Mean nearest-neighbour distance and formation energy across a set of crystals that contain hafnium

Calculated with SevenNet-l3i5 in SevenNet 0.13.0, the mean nearest-neighbour distance and formation energy of 7 crystals that contain hafnium are collected in the table below. The column of mean atomic mass needs no calculation, since it follows from the formula.

| crystal | mean nearest-neighbour distance (Å) | mean atomic mass (u) | formation energy (eV/atom) |
|---|---|---|---|
| HfGeO4 (P-42_1m) | 1.95 | 53 | −2.4975 |
| HfCdO3 (Cm) | 2.11 | 68 | −2.4339 |
| Hf3Ti5N8 (P-4m2) | 2.16 | 55 | −1.7569 |
| Hf3Ti5N8 (Pmmm) | 2.16 | 55 | −1.7530 |
| HfSnPb4Sb2O13 (Cm) | 2.10 | 75 | −1.7198 |
| KHf2AlS5O (Amm2) | 2.31 | 60 | −1.5533 |
| Hf2Nb2VC5 (R3m) | 2.23 | 65 | −0.6941 |

Where the formation energy is higher, the mean nearest-neighbour distance is usually larger too. An exception is HfSnPb4Sb2O13 against Hf3Ti5N8 (P-4m2): HfSnPb4Sb2O13 has the higher formation energy of the two (−1.7198 eV/atom against −1.7569 eV/atom), yet its mean nearest-neighbour distance of 2.10 Å is smaller than that of Hf3Ti5N8 (P-4m2) (2.16 Å). Among these crystals, Hf2Nb2VC5 has the highest formation energy, at −0.6941 eV/atom, while HfGeO4 has the lowest, at −2.4975 eV/atom.